This table gives calculated values of the gap between filled and empty levels and maximum atomic spin moment for 8 oxygen interstitials. All values come from PBEsol calculations run in VASP 6.6.1.

| crystal | crystal structure | defect | gap between filled and empty levels (eV) | max. spin moment of an atom (μB) |
|---|---|---|---|---|
| CaFeP2O7 | P-1 | O interstitial, cell of 45 atoms | 0.5 | 3.85 |
| ZrTiO4 | Pmma | O interstitial, cell of 49 atoms | 0.4 | 0.94 |
| ScFeBi2O6 | R3 | O interstitial, cell of 31 atoms | 0.0 | 3.92 |
| MnAlInO4 | Imma | O interstitial, cell of 29 atoms | 0.5 | 4.41 |
| MgNi4O8 | R-3m | O interstitial, cell of 27 atoms | 0.0 | 1.40 |
| Na3ClO | Pm-3m | O interstitial, cell of 41 atoms | 0.0 | 0.86 |
| Cs2MnCl4 | I4/mmm | O interstitial, cell of 29 atoms | 1.6 | 4.33 |
| MgMnO2 | P2_1/m | O interstitial, cell of 33 atoms | 0.8 | 4.29 |

In most cases, the crystals whose gap between filled and empty levels is larger are also those whose maximum atomic spin moment is larger. Not every pair fits. Take the O interstitial in ZrTiO4 (gap between filled and empty levels 0.4 eV, maximum atomic spin moment 0.94 μB) and the O interstitial in ScFeBi2O6 (gap between filled and empty levels 0.0 eV, maximum atomic spin moment 3.92 μB): the O interstitial in ZrTiO4 has the larger gap between filled and empty levels, yet its maximum atomic spin moment is smaller.